### Crystals of three elements compared by formation energy and volume per atom

The values in the following table, the formation energy and volume per atom of 9 crystals of three elements, were obtained from rev-vdW-DF2 calculations in VASP 6.6.1. The mean atomic mass needs no calculation of the crystal, since it follows from the formula alone.

| crystal | formation energy (eV/atom) | volume per atom (Å³) | mean atomic mass (u) |
|---|---|---|---|
| MnSb2F12 (P-1) | -2.35 | 13.84 | 35.10 |
| ZrHfS4 (P-3m1) | -1.72 | 22.18 | 66.33 |
| PtMoSe4 (P3m1) | -0.34 | 21.45 | 101.15 |
| TiPtSe4 (P2/m) | -0.68 | 21.65 | 93.14 |
| SiSbCl (P3m1) | -0.03 | 25.33 | 61.77 |
| Sn8TeSe7 (Cm) | -0.44 | 27.98 | 101.88 |
| Si5SnC4 (R3m) | 0.11 | 13.38 | 30.72 |
| MgSn7O8 (R3m) | -1.44 | 18.36 | 61.45 |
| WTeS (Pm) | -0.46 | 21.90 | 114.50 |

For these crystals, there is no evident connection between the volume per atom and the formation energy. For ZrHfS4 and WTeS, the volumes per atom nearly agree at 22.18 Å³ and 21.90 Å³, while the formation energies, -1.72 eV/atom and -0.46 eV/atom, are clearly apart. At 0.11 eV/atom, the formation energy of Si5SnC4 is the highest in the table. At the other end stands MnSb2F12, whose formation energy of -2.35 eV/atom is the lowest.